For 13 crystals that contain oxygen, the densities of states near the Fermi level given here were computed at the AM05 level using Quantum ESPRESSO. Before these calculations, all structures were relaxed with r2SCAN. The mean atomic mass requires no calculation beyond the chemical formula of each crystal.

| crystal | structure | mean atomic mass (u) | DOS within 0.2 eV of the Fermi level (states/eV per atom) |
|---|---|---|---|
| Sr2Ti2P2OF2 | I4/mmm | 43.0 | 0.421 |
| Sr2Ti2Sb2OF2 | I4/mmm | 63.2 | 0.417 |
| LiNb2AlO6 | Pmm2 | 31.6 | 0.401 |
| Sr2TiRuO6 | P4/mmm | 42.0 | 0.386 |
| TiRuBi2O6 | C2/m | 66.3 | 0.353 |
| CaWO3 | cubic perovskite | 54.4 | 0.324 |
| CsLaTa2O6 | Fm-3m | 73.0 | 0.301 |
| NaLaTa2O6 | Fm-3m | 62.0 | 0.290 |
| La2TiRuO6 | P4/mmm | 52.3 | 0.284 |
| TiRuSb2O6 | C2/m | 48.8 | 0.245 |
| Al2SnPbO6 | P4/mmm | 47.6 | 0.242 |
| BaAl2SnO6 | P4/mmm | 40.6 | 0.225 |
| Ba2TaBiO6 | P4/mmm | 76.1 | 0.093 |

The highest density of states near the Fermi level in the table belongs to Sr2Ti2P2OF2 (0.421 states/eV per atom), and the lowest to Ba2TaBiO6 (0.093 states/eV per atom). Within this table, knowing the density of states near the Fermi level of a crystal gives little indication of its mean atomic mass. Although their densities of states near the Fermi level are almost equal, at 0.421 states/eV per atom and 0.417 states/eV per atom, Sr2Ti2P2OF2 and Sr2Ti2Sb2OF2 differ markedly in mean atomic mass: 43.0 u against 63.2 u. For the 3 entries that contain strontium, the density of states near the Fermi level averages 0.408 states/eV per atom. The corresponding mean for the other entries is 0.276 states/eV per atom.